# Results for crystals of two elements, density and volume per atom

Below, the density and volume per atom of 8 crystals of two elements are shown. These values were obtained from r2SCAN+D3(BJ) calculations in VASP. The column of mean atomic mass comes from the formula, not from the calculations.

| crystal | structure | density (g/cm³) | mean atomic mass (u) | volume per atom (Å³) |
|---|---|---|---|---|
| YSe | rock salt | 5.83 | 83.9 | 23.92 |
| TiO2 | I4_1/amd | 3.71 | 26.6 | 11.92 |
| InPd | rock salt | 9.28 | 110.6 | 19.79 |
| PbS | rock salt | 7.57 | 119.6 | 26.25 |
| SnO | P4/nmm | 6.40 | 67.4 | 17.47 |
| PdGe | CsCl type | 9.73 | 89.5 | 15.27 |
| SbAs | R3m | 6.38 | 98.3 | 25.58 |
| Y2Ge3 | P-6m2 | 5.68 | 79.1 | 23.15 |

A tendency is seen between volume per atom and mean atomic mass. Where the volume per atom is larger, the mean atomic mass is mostly higher too. Against this tendency, the mean atomic mass of YSe (83.9 u) is lower than that of InPd (110.6 u), although YSe has a larger volume per atom (23.92 Å³ against 19.79 Å³). The same kind of deviation is also seen when Y2Ge3 is compared with PdGe. A larger volume per atom is computed for Y2Ge3 (23.15 Å³ against 15.27 Å³). Even so, a lower mean atomic mass is computed for Y2Ge3 (79.1 u) than for PdGe (89.5 u). Of all entries, the volume per atom of PbS is largest (26.25 Å³). That of TiO2 is smallest (11.92 Å³).